The densities of states near the Fermi level of 8 crystals that contain iodine were calculated with PBE+rVV10L, using VASP, and are given in the table. Geometries come from an earlier relaxation with PBE+D3(BJ). Mean atomic mass is taken from the formula alone.

| crystal | structure | mean atomic mass (u) | DOS within 0.2 eV of the Fermi level (states/eV per atom) |
|---|---|---|---|
| YCI | C2/m | 75.94 | 0.281 |
| Fe2AsI | P4mm | 78.38 | 0.572 |
| SbAs2PI2 | P-6m2 | 92.73 | 0.552 |
| VSbAs2I2 | P-6m2 | 96.06 | 0.612 |
| Ru2I3Br3 | Amm2 | 102.82 | 0.761 |
| NbSbAs2I2 | P-6m2 | 103.05 | 0.644 |
| TaSbAs2I2 | P-6m2 | 117.73 | 0.748 |
| BiSbAs2I2 | P-6m2 | 122.40 | 0.990 |

On the whole, mean atomic mass follows density of states near the Fermi level: the higher the density of states near the Fermi level, the higher the mean atomic mass, with exceptions. Compare Fe2AsI and SbAs2PI2. Fe2AsI has a higher density of states near the Fermi level (0.572 states/eV per atom vs 0.552 states/eV per atom), but its mean atomic mass is lower: 78.38 u vs 92.73 u. In the series VSbAs2I2 0.612 states/eV per atom, NbSbAs2I2 0.644 states/eV per atom, TaSbAs2I2 0.748 states/eV per atom, one element moves down its group and density of states near the Fermi level increases at every step. Density of states near the Fermi level is highest for BiSbAs2I2 (0.990 states/eV per atom) and lowest for YCI (0.281 states/eV per atom).